## Calculated density, band gap and volume per atom of crystals that contain tin

Using Quantum ESPRESSO with PBE, we computed density, band gap and volume per atom for 6 crystals that contain tin. The values follow.

\begin{tabular}{lrrrr}
\hline
crystal & structure & density (g/cm³) & band gap (eV) & volume per atom (Å³) \\
\hline
SiSn2Pb5 & P3m1 & 7.007 & 0.000 & 38.55 \\
SnBi & rock salt & 8.419 & 0.000 & 32.32 \\
SiGe5Sn2 & P3m1 & 4.943 & 0.000 & 26.40 \\
CuPdSn2 & Pnnm & 8.457 & 0.000 & 20.00 \\
ZrGe2SnO6 & Fm-3m & 5.476 & 1.567 & 13.68 \\
ZrHfSnO6 & P3m1 & 8.006 & 2.436 & 11.16 \\
\hline
\end{tabular}

Broadly, a crystal with a larger band gap has a smaller volume per atom.

Band gaps calculated with PBE are usually smaller than measured ones.